We calculated the mean nearest-neighbour distance and surface energy of 13 films with (100) faces with SevenNet-l3i5+D3(BJ) in SevenNet. The results are collected in the table below.

| crystal | crystal structure | film | mean nearest-neighbour distance (Å) | surface energy (J/m²) |
|---|---|---|---|---|
| SiO2(100) | Pna2_1 | 10.2 Å | 1.5861 | 2.16 |
| HfO2(100) | P4_2/nmc | 8.9 Å | 2.0566 | 1.80 |
| YSc2In3N6(100) | C2/m | 20.9 Å | 2.2762 | 1.34 |
| ZrO2(100) | Pca2_1 | 5.3 Å | 2.0291 | 1.33 |
| GeSnO4(100) | P-42_1m | 7.0 Å | 1.9069 | 1.20 |
| BaScIO2(100) | Cmcm | 6.0 Å | 2.3945 | 0.88 |
| LaClO(100) | P4/nmm | 8.3 Å | 2.5460 | 0.82 |
| GaInAsP(100) | Pmn2_1 | 8.3 Å | 2.4199 | 0.81 |
| NaZnP(100) | P4/nmm | 10.0 Å | 2.5816 | 0.74 |
| Ga2O3(100) | C2/m | 11.9 Å | 1.8788 | 0.72 |
| Bi2SeO2(100) | I4/mmm | 3.9 Å | 2.3051 | 0.63 |
| Sr3SiO(100) | Pnma | 14.1 Å | 2.6540 | 0.56 |
| Ca2As(100) | I4/mmm | 9.2 Å | 2.9716 | 0.53 |

Crystals with a larger mean nearest-neighbour distance mostly have a lower surface energy. This is a tendency, not a strict rule. YSc2In3N6(100) and Ga2O3(100) do not follow this tendency. YSc2In3N6(100) has the larger mean nearest-neighbour distance (2.2762 Å against 1.8788 Å), but its surface energy is higher (1.34 J/m² against 0.72 J/m²). LaClO(100) and Bi2SeO2(100) break the tendency too. The mean nearest-neighbour distance of LaClO(100) is larger, at 2.5460 Å compared with 2.3051 Å for Bi2SeO2(100), but its surface energy is higher, at 0.82 J/m² compared with 0.63 J/m². Of all crystals in the table, Ca2As(100) has the largest mean nearest-neighbour distance and SiO2(100) the smallest. YSc2In3N6(100) and Bi2SeO2(100) have nearly the same mean nearest-neighbour distance (2.2762 Å and 2.3051 Å), but clearly different surface energies (1.34 J/m² and 0.63 J/m²).